Calculated band gaps for crystals that contain silicon

The table below gives the band gaps of 7 crystals that contain silicon, calculated with PBE in VASP. Keep in mind that the structures were not relaxed with the same method: the relaxation was done with PBEsol. The mean atomic mass follows from the formula of each crystal and was not calculated.

```
crystal       structure  mean atomic mass (u)  band gap (eV)
Hf3Ti4TaSi8          Pm                    71           0.00
Nb3IrSi4             Pm                    73           0.00
SiGe2Sn      I2_12_12_1                    73           0.15
SrGaSiH            P3m1                    47           0.36
WSiO5              I4mm                    42           1.66
ZnSiN2             R-3m                    30           2.28
Si3CO8              R3m                    19           5.05
```

As a rule, the crystals with a higher mean atomic mass have a smaller band gap, though the rule is not strict. The tendency does not hold everywhere. Take SiGe2Sn and Hf3Ti4TaSi8: SiGe2Sn has the higher mean atomic mass, 73 u against 71 u, but its band gap of 0.15 eV is larger than the 0.00 eV of Hf3Ti4TaSi8.